Below are shear modulus and transverse speed of sound of 15 crystals that contain oxygen, calculated with rigid-ion Morse using LAMMPS. The mean atomic mass is not a calculated result. It follows from the formula.

```
crystal	structure	mean atomic mass (u)	shear modulus (GPa)	transverse speed of sound (km/s)
Li2Al2Si3GeO12	P1	21	63.25	4.3
Ca2TiSnO6	P4/mmm	34	99.33	4.6
Mg4TiSiO8	P3m1	22	41.35	3.6
TiSiO4	P2_1	23	27.00	3.6
Sc2SnO5	Cmcm	36	70.67	4.0
ScAlO3	C2/m	24	85.15	4.8
ScAl3O6	R3	22	111.82	5.3
MgZn6O7	Cm	38	36.78	2.6
SnSiO4	P6_3mc	35	23.58	3.0
SiGe2SnO8	P2	35	103.01	4.2
SiGeSn2O8	Cmm2	39	136.51	4.7
MgZn3Sn2O8	R-3m	42	49.87	2.9
Er2Si2O7	C2/m	46	68.22	3.4
Zr2GeSnO8	Immm	42	121.05	4.5
ZnGe2O5	P-1	36	69.92	3.5
```

ScAl3O6 and MgZn6O7 mark the two ends of the range in transverse speed of sound, with 5.3 km/s and 2.6 km/s. Crystals with a higher transverse speed of sound mostly have a higher shear modulus as well. TiSiO4 and MgZn3Sn2O8 go against this: TiSiO4 has the higher transverse speed of sound of the two (3.6 km/s against 2.9 km/s), yet its shear modulus is lower, 27.00 GPa against 49.87 GPa. Split by whether they contain zinc, the crystals differ in mean transverse speed of sound: 3.0 km/s for those 3, 4.2 km/s for the others.